**Crystals of space group P4/nmm that contain germanium compared by c-axis product of resistivity and mean free path, lattice parameter a and c-axis Drude plasma energy**

The table below lists 14 crystals of space group P4/nmm that contain germanium with their c-axis product of resistivity and mean free path, lattice parameter a and c-axis Drude plasma energy, all of them calculated with r2SCAN in the unnamed plane-wave code.

<table>
<tr><th>crystal</th><th>c-axis product of resistivity and mean free path (×10⁻¹⁶ Ω m²)</th><th>a (Å)</th><th>c-axis Drude plasma energy (eV)</th></tr>
<tr><td>NaMgGe</td><td>50.4</td><td>4.2940</td><td>2.0</td></tr>
<tr><td>RuSiGe</td><td>21.6</td><td>4.1154</td><td>4.1</td></tr>
<tr><td>YTiGe</td><td>36.5</td><td>4.0580</td><td>1.9</td></tr>
<tr><td>NaZnGe</td><td>49.0</td><td>4.0098</td><td>2.5</td></tr>
<tr><td>TiRuGe</td><td>26.8</td><td>4.0008</td><td>3.0</td></tr>
<tr><td>HfTiGe</td><td>38.8</td><td>3.8816</td><td>2.1</td></tr>
<tr><td>ZrGeSb</td><td>62.3</td><td>3.8233</td><td>2.3</td></tr>
<tr><td>TaWGe</td><td>21.9</td><td>3.7495</td><td>2.9</td></tr>
<tr><td>TiGeSb</td><td>50.3</td><td>3.7012</td><td>2.3</td></tr>
<tr><td>NiPtGe</td><td>35.4</td><td>3.6409</td><td>3.2</td></tr>
<tr><td>NiRuGe</td><td>20.1</td><td>3.5751</td><td>3.1</td></tr>
<tr><td>TiVGe</td><td>20.4</td><td>3.5694</td><td>2.8</td></tr>
<tr><td>TaSiGe</td><td>17.3</td><td>3.3217</td><td>4.8</td></tr>
<tr><td>WSiGe</td><td>41.4</td><td>3.2659</td><td>2.9</td></tr>
</table>

- If you sort by c-axis Drude plasma energy, the c-axis products of resistivity and mean free path tend to drop as you go, so a higher c-axis Drude plasma energy mostly goes with a smaller c-axis product of resistivity and mean free path.
- An exception is NiPtGe: its c-axis Drude plasma energy is higher than that of TiVGe (3.2 eV against 2.8 eV), yet its c-axis product of resistivity and mean free path is larger (35.4 ×10⁻¹⁶ Ω m² against 20.4 ×10⁻¹⁶ Ω m²).
- We see the same kind of exception again with ZrGeSb and YTiGe. Here ZrGeSb has the higher c-axis Drude plasma energy, 2.3 eV against 1.9 eV for YTiGe, so you might expect its c-axis product of resistivity and mean free path to follow, but the c-axis product of resistivity and mean free path of ZrGeSb is larger, at 62.3 ×10⁻¹⁶ Ω m² compared with 36.5 ×10⁻¹⁶ Ω m².
- If you run down the column, ZrGeSb has the largest c-axis product of resistivity and mean free path at 62.3 ×10⁻¹⁶ Ω m², and TaSiGe has the smallest at 17.3 ×10⁻¹⁶ Ω m².